## Crystals of space group P3m1 compared by density of states near the Fermi level and Fermi velocity

The table lists the density of states near the Fermi level and Fermi velocity of 18 crystals of space group P3m1, calculated with PBEsol in FLEUR. All crystal structures used here come from an earlier relaxation with PBE. The mean atomic mass column is taken from the formulas rather than computed.

| crystal | DOS within 0.2 eV of the Fermi level (states/eV per atom) | mean Fermi velocity (×10⁵ m/s) | mean atomic mass (u) |
|---|---|---|---|
| TaNbN2 | 0.25 | 3.3 | 75.5 |
| Nb2CO | 0.29 | 2.8 | 53.5 |
| CdAg2Sn | 0.35 | 8.9 | 111.7 |
| NbWC | 0.36 | 6.2 | 96.3 |
| AlCuPt | 0.45 | 6.9 | 95.2 |
| InCuO2 | 0.45 | 1.9 | 52.6 |
| CdPdPtSb | 0.45 | 8.0 | 133.9 |
| InNiAuSn | 0.53 | 7.3 | 122.3 |
| NaPdPtSb | 0.53 | 5.0 | 111.6 |
| PdPtSbAs | 0.56 | 6.1 | 124.5 |
| NbMoN2 | 0.61 | 3.1 | 54.2 |
| Mn2TeO | 0.61 | 2.6 | 63.4 |
| TiMoC | 0.63 | 2.0 | 51.9 |
| TiAlMo | 0.76 | 3.1 | 56.9 |
| TiInAs2 | 0.76 | 1.9 | 78.1 |
| NiCuSe2 | 0.98 | 3.7 | 70.0 |
| NiIrRu2 | 1.04 | 3.8 | 113.3 |
| TiVC | 1.15 | 2.1 | 36.9 |

For CdAg2Sn and NiIrRu2, the mean atomic mass barely differs (111.7 u, 113.3 u), while the Fermi velocity does (8.9 ×10⁵ m/s, 3.8 ×10⁵ m/s). Looking across the table, mean atomic mass and Fermi velocity mostly move together, a higher mean atomic mass usually meaning a higher Fermi velocity. TiInAs2 runs against this trend: its mean atomic mass is higher than that of NbMoN2 (78.1 u against 54.2 u), yet its Fermi velocity, at 1.9 ×10⁵ m/s, is lower than the 3.1 ×10⁵ m/s of NbMoN2. Likewise, the Fermi velocity of NiIrRu2 is lower than that of AlCuPt (3.8 ×10⁵ m/s against 6.9 ×10⁵ m/s), even though NiIrRu2 has the higher mean atomic mass, 113.3 u compared with 95.2 u.